Calculated substitution energy and distance to the site's neighbours (method PBE, code VASP 6.6.1) are tabulated for 16 mercury-doped crystals.

```json
[
  {"crystal": "Li2TaNbO6", "crystal structure": "R3", "defect": "Hg-doped, cell of 40 atoms", "substitution energy (eV)": 6.0, "mean distance to neighbours (Å)": 2.52},
  {"crystal": "Al2Cu2Ag", "crystal structure": "R3m", "defect": "Hg-doped, cell of 35 atoms", "substitution energy (eV)": 0.7, "mean distance to neighbours (Å)": 2.87},
  {"crystal": "Al2Ga2SiO8", "crystal structure": "Cm", "defect": "Hg-doped, cell of 26 atoms", "substitution energy (eV)": 8.8, "mean distance to neighbours (Å)": 2.32},
  {"crystal": "GaPt", "crystal structure": "P2_13", "defect": "Hg-doped, cell of 32 atoms", "substitution energy (eV)": 1.8, "mean distance to neighbours (Å)": 2.82},
  {"crystal": "LiZnN", "crystal structure": "half-Heusler", "defect": "Hg-doped, cell of 48 atoms", "substitution energy (eV)": 5.2, "mean distance to neighbours (Å)": 2.41},
  {"crystal": "Al2Co", "crystal structure": "P2/m", "defect": "Hg-doped, cell of 24 atoms", "substitution energy (eV)": 1.2, "mean distance to neighbours (Å)": 2.77},
  {"crystal": "AlGaIn2O6", "crystal structure": "R3", "defect": "Hg-doped, cell of 40 atoms", "substitution energy (eV)": 8.6, "mean distance to neighbours (Å)": 2.31},
  {"crystal": "LaTl3", "crystal structure": "Cu3Au type", "defect": "Hg-doped, cell of 32 atoms", "substitution energy (eV)": 0.0, "mean distance to neighbours (Å)": 3.44},
  {"crystal": "Zn5SeS4", "crystal structure": "I-4", "defect": "Hg-doped, cell of 30 atoms", "substitution energy (eV)": 1.4, "mean distance to neighbours (Å)": 2.56},
  {"crystal": "Al3GaIn2N6", "crystal structure": "P3m1", "defect": "Hg-doped, cell of 36 atoms", "substitution energy (eV)": 6.0, "mean distance to neighbours (Å)": 2.29},
  {"crystal": "Al2AsP", "crystal structure": "P3m1", "defect": "Hg-doped, cell of 36 atoms", "substitution energy (eV)": 2.2, "mean distance to neighbours (Å)": 2.60},
  {"crystal": "GaAlSb2", "crystal structure": "Cm", "defect": "Hg-doped, −1.5% biaxial strain in the (11-20) plane, cell of 32 atoms", "substitution energy (eV)": 1.0, "mean distance to neighbours (Å)": 2.77},
  {"crystal": "Sc2AlGaIn2N6", "crystal structure": "Pmm2", "defect": "Hg-doped, cell of 24 atoms", "substitution energy (eV)": 3.2, "mean distance to neighbours (Å)": 2.41},
  {"crystal": "NaNO3", "crystal structure": "R-3c", "defect": "Hg-doped, cell of 40 atoms", "substitution energy (eV)": 4.2, "mean distance to neighbours (Å)": 2.66},
  {"crystal": "LiTaO3", "crystal structure": "R3c", "defect": "Hg-doped, cell of 40 atoms", "substitution energy (eV)": 6.0, "mean distance to neighbours (Å)": 2.59},
  {"crystal": "GaIn3As4", "crystal structure": "R3m", "defect": "Hg-doped, cell of 32 atoms", "substitution energy (eV)": 1.2, "mean distance to neighbours (Å)": 2.65}
]
```

Across the table, the distance to the site's neighbours largely falls as the substitution energy rises. Hg-doped NaNO3 and Hg-doped Zn5SeS4 do not follow this: Hg-doped NaNO3 has the higher substitution energy (4.2 eV against 1.4 eV), but its distance to the site's neighbours is larger (2.66 Å against 2.56 Å). The substitution energy ranges from 0.0 eV for Hg-doped LaTl3 to 8.8 eV for Hg-doped Al2Ga2SiO8. Averaged over the 5 crystals that contain oxygen, the substitution energy is 6.7 eV, against 2.2 eV for the rest. Defect energies are for neutral defects, with atoms exchanged against the pure elements.